## Fermi velocity and density of states near the Fermi level of crystals of space group P3m1

In this section I turn to 15 crystals of space group P3m1. Their Fermi velocity and density of states near the Fermi level, as listed below, come from calculations with WC that I carried out in Quantum ESPRESSO. I did not relax the structures with the method used for the properties but beforehand, with PBEsol. The mean atomic mass is derived from the formula of each crystal and not from the calculations.

```
crystal	mean atomic mass (u)	mean Fermi velocity (×10⁵ m/s)	DOS within 0.2 eV of the Fermi level (states/eV per atom)
GaCuO2	41.32	1.37	0.41
InCuO2	52.59	1.97	0.43
TiMoN	52.61	5.00	0.40
AlWCN	59.21	4.03	0.24
AlWCO	59.71	3.29	0.43
AlWPC	63.45	5.83	0.54
NbMoN	67.62	5.48	0.60
AlWAsC	74.44	6.58	0.53
CoCuSbAs	79.79	4.50	0.66
InBSb2	92.29	4.90	0.26
HfMoN	96.15	5.83	0.30
TaMoN	96.97	5.57	0.61
CuIrSbAs	113.11	5.26	0.63
NiAuPdSn	120.20	4.80	0.51
In2AgAu	133.62	8.05	0.39
```

Between density of states near the Fermi level and mean atomic mass the table shows no evident connection. Among the crystals that contain arsenic, of which there are 3, the density of states near the Fermi level averages 0.61 states/eV per atom, while among the rest it averages 0.43 states/eV per atom.